For 6 crystals that contain tantalum I calculated the density of states near the Fermi level and Fermi velocity with LDA (VWN), running the calculations in FLEUR. The results are in the table that follows. The geometries were fixed in advance by a relaxation with r2SCAN, and these calculations used them as they were. Unlike the other columns, the mean atomic mass follows from the formula alone.

```
crystal	structure	mean atomic mass (u)	DOS within 0.2 eV of the Fermi level (states/eV per atom)	mean Fermi velocity (×10⁵ m/s)
TiTaSi2	Cmmm	71.25	0.531	4.381
HfTaC2	P-6m2	95.87	0.285	6.071
TaC	zinc blende	96.48	0.372	6.799
TaN	wurtzite	97.48	0.223	2.817
TaP	WC type	105.96	0.158	4.122
TaW	Fd-3m	182.39	0.713	6.776
```

Of all the crystals here, TaC has the highest Fermi velocity (6.799 ×10⁵ m/s), while TaN has the lowest (2.817 ×10⁵ m/s). A higher Fermi velocity usually goes with a higher density of states near the Fermi level here.

HfTaC2 and TiTaSi2 go against this: with 6.071 ×10⁵ m/s against 4.381 ×10⁵ m/s, HfTaC2 has the higher Fermi velocity, while its density of states near the Fermi level (0.285 states/eV per atom) is lower than that of TiTaSi2 (0.531 states/eV per atom). TaC and TaW have nearly the same Fermi velocity, 6.799 ×10⁵ m/s and 6.776 ×10⁵ m/s, but clearly different densities of states near the Fermi level: 0.372 states/eV per atom and 0.713 states/eV per atom.